The table below lists the band gap and effective hole mass of 11 crystals that contain carbon, calculated with PBE+D3(BJ) in CP2K. All structures were first relaxed with PBEsol, and the properties were then calculated on those geometries.

| crystal | structure | band gap (eV) | hole mass (mₑ) |
|---|---|---|---|
| SiC3 | Imm2 | 0.5 | 0.53 |
| ZnSiCS | R3m | 0.9 | 0.49 |
| Si4SnC5 | I-4 | 1.8 | 0.49 |
| Si5SnC6 | R3 | 2.6 | 0.66 |
| CsTeCN | Pnma | 3.0 | 1.60 |
| ZnCdC2O6 | R32 | 3.3 | 2.07 |
| ZnCO3 | R-3c | 3.7 | 1.67 |
| KLaC2O6 | Pmn2_1 | 4.0 | 2.18 |
| CsCNO | Pnma | 4.6 | 3.22 |
| MgCO3 | R-3c | 5.0 | 3.33 |
| CaCO3 | R-3c | 5.1 | 2.50 |

There is a broad tendency for the effective hole mass to follow the band gap, so that a larger band gap mostly comes with a larger effective hole mass. Compare Si4SnC5 with SiC3. The former has the larger band gap, 1.8 eV against 0.5 eV, but its effective hole mass is smaller, 0.49 mₑ against 0.53 mₑ. Separating out the 4 crystals that contain silicon gives a mean effective hole mass of 0.54 mₑ for that group and 2.37 mₑ for the remainder. Calculations of this kind do not show whether all of these crystals can actually be made, and some of them exist only on paper.